### Table of band gap, ionisation energy and electron affinity for films with (110) faces that contain sulfur

Listed are 12 films with (110) faces that contain sulfur. For each, band gap, ionisation energy and electron affinity were calculated with PBE, using GPAW. All structures had been relaxed beforehand using PBEsol.

| crystal | crystal structure | film | band gap (eV) | ionisation energy (eV) | electron affinity (eV) |
|---|---|---|---|---|---|
| PbSnS2(110) | P4/mmm | 11.7 Å | 1.056 | 4.114 | 3.1 |
| KBiS2(110) | P4/mmm | 11.8 Å | 0.149 | 4.265 | 4.1 |
| PbS(110) | rock salt | 4.2 Å | 1.747 | 4.635 | 2.9 |
| Sn7Se5S2(110) | C2/m | 8.1 Å | 0.664 | 4.723 | 4.1 |
| Na2PS3(110) | C2/m | 16.7 Å | 2.816 | 4.978 | 2.2 |
| In2TeS(110) | Pmn2_1 | 7.8 Å | 0.799 | 5.410 | 4.6 |
| HgS(110) | zinc blende | 12.5 Å | 0.506 | 5.516 | 5.0 |
| PtSnS4(110) | Imma | 5.1 Å | 0.311 | 5.527 | 5.2 |
| TiSnS4(110) | Imma | 12.5 Å | 0.468 | 5.962 | 5.5 |
| SnS2(110) | I-42d | 8.1 Å | 1.627 | 6.502 | 4.9 |
| CaSO4(110) | F-43m | 9.0 Å | 4.041 | 6.620 | 2.6 |
| Si3SO5(110) | – | 11 Å, S at the surface | 3.335 | 6.761 | 3.4 |

Crystals with a larger band gap tend to have a smaller electron affinity. HgS(110) departs from the tendency relative to KBiS2(110): band gap 0.506 eV against 0.149 eV, electron affinity 5.0 eV against 4.1 eV. Its electron affinity is thus larger although its band gap is larger. Likewise, SnS2(110) (band gap 1.627 eV, electron affinity 4.9 eV) and Sn7Se5S2(110) (band gap 0.664 eV, electron affinity 4.1 eV) do not follow the tendency: SnS2(110) has the larger band gap, but its electron affinity is larger.